### Crystals of space group Cmmm that contain boron: formation energy, volume per atom and net spin moment per atom

The following table covers 11 crystals of space group Cmmm that contain boron. The formation energy, volume per atom and net spin moment per atom given there were calculated in VASP 6.6.1 with PBE. Unlike the other columns, the mean atomic mass is taken from the formula rather than from the calculations.

```
crystal       formation energy (eV/atom)  volume per atom (Å³)  net moment per atom (μB)  mean atomic mass (u)
Lu2CoNi2B6                         -0.59                 10.12                      0.00                  53.7
V5B4C2                             -0.55                  8.48                      0.00                  29.3
Lu2Ni3B2C4                         -0.20                  9.49                      0.00                  54.2
Sc5Mn2B7                           -0.14                 13.03                      0.00                  29.3
Zn5Co8B4                           -0.18                 10.14                      0.00                  49.5
Lu4Co2Ni11B4                       -0.36                 13.03                      0.08                  71.7
Mn2AlB2                            -0.48                  9.06                      0.15                  31.7
Zn5Fe8B4                           -0.06                 10.44                      0.51                  48.1
AlFe2B2                            -0.40                  9.16                      0.53                  32.1
Co8Ni5B4                           -0.07                  9.53                      0.57                  47.5
Y4Mn13B4                            0.10                 15.14                      1.07                  53.0
```

There is a general tendency for the volume per atom to be larger where the formation energy is higher. This does not hold for Co8Ni5B4 and Lu4Co2Ni11B4. The formation energy of Co8Ni5B4 is higher, at -0.07 eV/atom against -0.36 eV/atom, but its volume per atom is smaller, at 9.53 Å³ against 13.03 Å³. Of the crystals in the table, Y4Mn13B4 has the highest formation energy, at 0.10 eV/atom, and Lu2CoNi2B6 has the lowest formation energy, at -0.59 eV/atom.

Please bear in mind that some of these crystals exist only on paper, and calculations of this kind cannot show whether all of them can be made.